Point defects in crystals that contain aluminium: distance to the site's neighbours, substitution energy and maximum gap near the Fermi level

For 10 point defects in crystals that contain aluminium, PBEsol calculations in VASP yield the distance to the site's neighbours, substitution energy and maximum gap near the Fermi level shown in the table.

| crystal | crystal structure | defect | mean distance to neighbours (Å) | substitution energy (eV) | max. gap near the Fermi level (eV) |
|---|---|---|---|---|---|
| AlGa3P4 | P-42m | C-doped, +2.4% biaxial strain in the (001) plane, cell of 32 atoms | 2.03 | 2.8 | 0.956 |
| ScAlGa2N4 | Pm | Hf-doped, cell of 32 atoms | 2.05 | 1.6 | 2.572 |
| ZnAl2O4 | Cmcm | Cu-doped, cell of 42 atoms | 2.16 | 2.1 | 2.317 |
| Al2CdS4 | spinel | P-doped, cell of 28 atoms | 2.45 | 2.6 | 1.819 |
| Al4C3 | R-3m | Ge-doped, cell of 28 atoms | 2.00 | 2.1 | 1.191 |
| YScAl4N6 | Cm | O-doped, cell of 36 atoms | 1.99 | −1.6 | 2.274 |
| Al2SiO5 | Pnnm | Ga-doped, cell of 32 atoms | 2.00 | 3.1 | 4.603 |
| AlP | zinc blende | S-doped, cell of 32 atoms | 2.43 | 0.1 | 1.352 |
| Al5GaN6 | P31m | O-doped, cell of 36 atoms | 2.02 | −0.3 | 2.914 |
| LaYAl2O6 | Imm2 | Sc-doped, cell of 40 atoms | 2.59 | 1.2 | 3.815 |

Across the table, the substitution energy and the maximum gap near the Fermi level vary without a clear connection. Averaged over the 3 crystals that contain nitrogen, the substitution energy is −0.1 eV. The other crystals average 2.0 eV.